### Calculated formation energy, volume per atom and density of states near the Fermi level of crystals of space group P4/mmm

For 13 crystals of space group P4/mmm, the table lists formation energy, volume per atom and density of states near the Fermi level as calculated at the r2SCAN level in GPAW 26.7.0. The mean atomic mass column comes from the formula alone, not from the calculations.

| crystal | formation energy (eV/atom) | mean atomic mass (u) | volume per atom (Å³) | DOS within 0.2 eV of the Fermi level (states/eV per atom) |
|---|---|---|---|---|
| In2Ag3Sn | 0.0591 | 112.0 | 20.82 | 0.35 |
| Al5Cu | -0.0587 | 33.1 | 15.07 | 0.38 |
| NbRu6Mo | -0.0786 | 99.4 | 14.31 | 1.00 |
| HfTa2NbMo4 | -0.1140 | 127.1 | 17.02 | 0.96 |
| PtPb3TeSe3 | -0.2913 | 147.6 | 27.16 | 0.33 |
| Al5Pt | -0.3206 | 55.0 | 15.53 | 0.36 |
| Mn2AlCo4Ge | -0.3498 | 55.7 | 11.49 | 0.42 |
| ZrTaSi2 | -0.3924 | 82.1 | 18.15 | 0.48 |
| Cd2Sn2TeSe3 | -0.4490 | 103.3 | 26.18 | 0.16 |
| InH2F | -0.7273 | 34.0 | 15.06 | 0.06 |
| Cs2InAuI6 | -1.1139 | 133.9 | 42.14 | 0.10 |
| Ba2SnPbO6 | -2.1710 | 69.7 | 14.98 | 0.18 |
| Sr2ZrRuO6 | -2.7783 | 46.4 | 13.22 | 0.20 |

I find the largest value of volume per atom for Cs2InAuI6, 42.14 Å³, and the smallest for Mn2AlCo4Ge, 11.49 Å³. Crystals with a higher mean atomic mass mostly have a larger volume per atom as well. NbRu6Mo and Al5Pt go against this: NbRu6Mo has the higher mean atomic mass of the two (99.4 u against 55.0 u), yet its volume per atom is smaller (14.31 Å³ against 15.53 Å³). I find a mean volume per atom of 26.01 Å³ for the 3 crystals that contain indium and of 17.31 Å³ for the remainder.